### Computed Fermi velocity and density of states near the Fermi level of crystals that contain gold

For 9 crystals that contain gold, the Fermi velocity and density of states near the Fermi level given here come from PBE calculations run in GPAW. The crystal structures were relaxed beforehand with PBEsol. The formula alone fixes the mean atomic mass, so this column is not a computed result.

| crystal | mean Fermi velocity (×10⁵ m/s) | mean atomic mass (u) | DOS within 0.2 eV of the Fermi level (states/eV per atom) |
|---|---|---|---|
| Cu2Au (I4/mmm) | 10.4 | 108.0 | 0.3 |
| TiAu (P4/nmm) | 4.2 | 122.4 | 0.5 |
| AlAuTe2 (P3m1) | 3.2 | 119.8 | 0.3 |
| AuPd3 (Cu3Au type) | 3.0 | 129.1 | 1.2 |
| AuSe (C2/m) | 5.1 | 138.0 | 0.2 |
| Ti2AuPd (Pmm2) | 2.6 | 99.8 | 1.1 |
| Ga2Au (antifluorite) | 11.7 | 112.1 | 0.3 |
| Ni2Au (I4/mmm) | 2.6 | 104.8 | 1.2 |
| LiTlCuAu (F-43m) | 11.8 | 118.0 | 0.3 |

Where the Fermi velocity is higher, the density of states near the Fermi level is mostly lower. Compare LiTlCuAu with AuSe: the Fermi velocity is 11.8 ×10⁵ m/s against 5.1 ×10⁵ m/s, while the density of states near the Fermi level is 0.3 states/eV per atom against 0.2 states/eV per atom, so the density of states near the Fermi level of LiTlCuAu is higher despite its higher Fermi velocity.